### Data: density of states near the Fermi level and net spin moment per atom of crystals of space group P-3m1

Below are density of states near the Fermi level and net spin moment per atom for 8 crystals of space group P-3m1. The values were computed with PBEsol, using GPAW. The mean atomic mass is not a calculated result. It follows from the formula.

```
crystal,DOS within 0.2 eV of the Fermi level (states/eV per atom),net moment per atom (μB),mean atomic mass (u)
Co3Ni2,1.112,1.227,59
MnFe5,1.062,1.878,56
VCrBi2,0.918,1.192,130
VCrSb2,0.885,1.002,87
VCrAs2,0.712,0.782,63
TiZnAg2O4,0.705,0.066,49
Sr2TiCrTe6,0.577,0.268,104
MnPdTe2,0.533,0.867,104
```

- Density of states near the Fermi level and net spin moment per atom tend to rise together: where density of states near the Fermi level is higher, net spin moment per atom is mostly larger.
- Against the tendency: density of states near the Fermi level 0.705 states/eV per atom for TiZnAg2O4 and 0.533 states/eV per atom for MnPdTe2, net spin moment per atom 0.066 μB and 0.867 μB. The net spin moment per atom of TiZnAg2O4 is thus smaller despite its higher density of states near the Fermi level.
- Down one group, with the other element fixed, the net spin moment per atom increases step by step: VCrAs2 0.782 μB, VCrSb2 1.002 μB, VCrBi2 1.192 μB.
- Net spin moment per atom: maximum 1.878 μB (MnFe5), minimum 0.066 μB (TiZnAg2O4).